Point defects in crystals that contain antimony: change in volume per atom and substitution energy

For 15 point defects in crystals that contain antimony we calculated the change in volume per atom and substitution energy with HSE06, using the unnamed plane-wave code. The results are collected in the table below.

```json
[
  {"crystal": "GaIn4SbP4", "crystal structure": "R3m", "defect": "Se-doped, cell of 30 atoms", "change in volume (%)": 1.90, "substitution energy (eV)": 0.305},
  {"crystal": "InSb", "crystal structure": "Cmcm", "defect": "Hg-doped, cell of 24 atoms", "change in volume (%)": 1.31, "substitution energy (eV)": 0.272},
  {"crystal": "La2Zn2SbAsO2", "crystal structure": "P4mm", "defect": "Cd-doped, cell of 32 atoms", "change in volume (%)": 1.06, "substitution energy (eV)": 0.336},
  {"crystal": "Cu3SbS4", "crystal structure": "I-42m", "defect": "Bi-doped, cell of 32 atoms", "change in volume (%)": 0.93, "substitution energy (eV)": 0.764},
  {"crystal": "BaZnPdSb2", "crystal structure": "P4/nmm", "defect": "Pb-doped, cell of 30 atoms", "change in volume (%)": 0.39, "substitution energy (eV)": 0.459},
  {"crystal": "Al4Ga2Sb5As", "crystal structure": "P3m1", "defect": "Si-doped, cell of 48 atoms", "change in volume (%)": -0.04, "substitution energy (eV)": 1.790},
  {"crystal": "ScPd6Sb", "crystal structure": "P4/mmm", "defect": "As-doped, cell of 32 atoms", "change in volume (%)": -0.81, "substitution energy (eV)": 1.119},
  {"crystal": "BaZnSnSb2", "crystal structure": "Cmc2_1", "defect": "S-doped, cell of 30 atoms", "change in volume (%)": -0.82, "substitution energy (eV)": -0.449},
  {"crystal": "Ti2CuSb3", "crystal structure": "P-4m2", "defect": "Ge-doped, cell of 24 atoms", "change in volume (%)": -0.87, "substitution energy (eV)": 0.623},
  {"crystal": "Ga4SnSb2Se", "crystal structure": "I-42m", "defect": "As-doped, cell of 40 atoms", "change in volume (%)": -1.15, "substitution energy (eV)": -0.366},
  {"crystal": "CuSn2Sb3", "crystal structure": "Cc", "defect": "Ga-doped, cell of 36 atoms", "change in volume (%)": -1.37, "substitution energy (eV)": -0.246},
  {"crystal": "ZnHgSn2Sb4", "crystal structure": "I-4", "defect": "Al-doped, cell of 32 atoms", "change in volume (%)": -1.50, "substitution energy (eV)": -0.098},
  {"crystal": "In7Sb2As5", "crystal structure": "C2/m", "defect": "S-doped, cell of 28 atoms", "change in volume (%)": -1.55, "substitution energy (eV)": -1.532},
  {"crystal": "Sb", "crystal structure": "R-3m", "defect": "Au-doped, cell of 32 atoms", "change in volume (%)": -2.13, "substitution energy (eV)": 0.697},
  {"crystal": "AgSbS", "crystal structure": "Pnma", "defect": "N-doped, cell of 24 atoms", "change in volume (%)": -3.71, "substitution energy (eV)": 3.464}
]
```

N-doped AgSbS shows the highest substitution energy (3.464 eV) and S-doped In7Sb2As5 the lowest (-1.532 eV). The change in volume per atom gives no useful indication of the substitution energy for the crystals listed here. The mean substitution energy is -0.290 eV for the 4 crystals that contain tin and 0.754 eV for those that do not.